### Table of lattice parameter b, effective hole mass and effective electron mass for crystals of space group Ibam that contain sulfur

Listed below are the calculated lattice parameter b, effective hole mass and effective electron mass of 7 crystals of space group Ibam that contain sulfur. The calculations were done with PBEsol in VASP.

| crystal | b (Å) | hole mass (mₑ) | electron mass (mₑ) |
|---|---|---|---|
| Na3AgS2 | 12.4402 | 1.24 | 0.4 |
| CuAg3S2 | 10.8239 | 1.00 | 0.2 |
| Tl2Au2SnS4 | 11.3755 | 0.99 | 0.4 |
| Tl2Ag2SnS4 | 11.5188 | 0.87 | 0.3 |
| Na2CdS2 | 10.7717 | 0.62 | 0.2 |
| LiAg3S2 | 11.8000 | 0.47 | 0.3 |
| NaAg3S2 | 12.2658 | 0.42 | 0.6 |

In most cases, a larger lattice parameter b goes together with a larger effective electron mass. LiAg3S2 is an exception to this trend: its lattice parameter b is larger than that of Tl2Au2SnS4 (11.8000 Å against 11.3755 Å), yet its effective electron mass is smaller (0.3 mₑ against 0.4 mₑ). The lattice parameter b ranges from 10.7717 Å for Na2CdS2 to 12.4402 Å for Na3AgS2.